We calculated the degree of spin polarisation near the Fermi level and net spin moment per atom of 8 crystals that contain oxygen with LAK, using VASP, and collect the values below. All crystals entered the calculations in structures previously relaxed with r2SCAN.

| crystal | degree of spin polarisation (%) | net moment per atom (μB) |
|---|---|---|
| MnPdO2 (R-3m) | 55 | 1.0 |
| SrTiFe2O6 (P4/mmm) | 20 | 1.0 |
| BiFeO3 (cubic perovskite) | 28 | 1.0 |
| La2TiFeO6 (Fm-3m) | 98 | 0.4 |
| KLaRu2O6 (Imm2) | 99 | 0.4 |
| CaRhO3 (Cmcm) | 100 | 0.2 |
| Sr2ZrRuO6 (I4/m) | 100 | 0.2 |
| Sr2TaRuO6 (P4/mmm) | 87 | 0.1 |

Among the 3 crystals that contain iron, the degree of spin polarisation near the Fermi level averages 49 %. Outside this group the average is 88 %. Crystals with a higher degree of spin polarisation near the Fermi level mostly have a smaller net spin moment per atom. Compare KLaRu2O6 and Sr2TaRuO6: the degree of spin polarisation near the Fermi level is 99 % for KLaRu2O6 and 87 % for Sr2TaRuO6, while the net spin moment per atom is 0.4 μB and 0.1 μB. Against the tendency, the net spin moment per atom of KLaRu2O6 is larger.

A calculation of this kind does not establish that a crystal can be made. Several of the crystals listed exist only on paper.